### Lattice parameter c and volume per atom in a set of crystals of space group P-6m2 that contain chlorine

For 9 crystals of space group P-6m2 that contain chlorine, the lattice parameter c and volume per atom were calculated with MS2 using GPAW 26.7.0. The results are collected in the following table. Mean atomic masses are also listed. They follow from the formula of each crystal rather than from the calculations.

| crystal | c (Å) | volume per atom (Å³) | mean atomic mass (u) |
|---|---|---|---|
| Ba2TlPCl2 | 11.92 | 34.7 | 96.8 |
| K3BrCl2 | 11.79 | 32.7 | 44.7 |
| Na3BrCl2 | 10.49 | 23.6 | 36.6 |
| Ag3BrCl2 | 9.89 | 22.4 | 79.1 |
| Li3BrCl2 | 9.47 | 18.1 | 28.6 |
| LaBe2N2Cl | 8.64 | 12.7 | 36.7 |
| YBe2N2Cl | 8.39 | 11.7 | 28.4 |
| Be2InN2Cl | 8.34 | 11.1 | 32.7 |
| Be2GaN2Cl | 8.06 | 10.0 | 25.2 |

Sorting the crystals by lattice parameter c gives exactly the same order as sorting them by volume per atom, with no exceptions.